Calculated values: maximum atomic spin moments of crystals that contain selenium

Calculation setup: PBE, code FLEUR. The table gives maximum atomic spin moments for 12 crystals that contain selenium. The structures had been relaxed with PBEsol beforehand. Note on the mass column: it is determined by the formula and involves no calculation.

| crystal | max. spin moment of an atom (μB) | mean atomic mass (u) |
|---|---|---|
| NaGdSeS (R3m) | 6.929 | 72.8 |
| Gd2SeO (R-3m) | 6.887 | 102.4 |
| TbSe (rock salt) | 5.642 | 119.0 |
| LiDySe2 (R-3m) | 4.812 | 81.8 |
| MgMnSeS (R3m) | 4.330 | 47.6 |
| Mn2SeS (R-3m) | 3.992 | 55.2 |
| Mn2NiSe2S (P3m1) | 3.841 | 59.8 |
| MnPtTeSe (Pmma) | 3.232 | 114.1 |
| Al4FeHgSe8 (F-43m) | 3.206 | 71.2 |
| CrAgTeSe (R3m) | 2.869 | 91.6 |
| FeSe (NiAs type) | 1.876 | 67.4 |
| Fe2TeSe (Pmmn) | 1.637 | 79.6 |

Maximum atomic spin moment ranges from 1.637 μB for Fe2TeSe to 6.929 μB for NaGdSeS. Mean atomic mass and maximum atomic spin moment show no clear relation in this table. Splitting the table, the 3 crystals that contain iron average 2.240 μB in maximum atomic spin moment, against 4.726 μB for all others.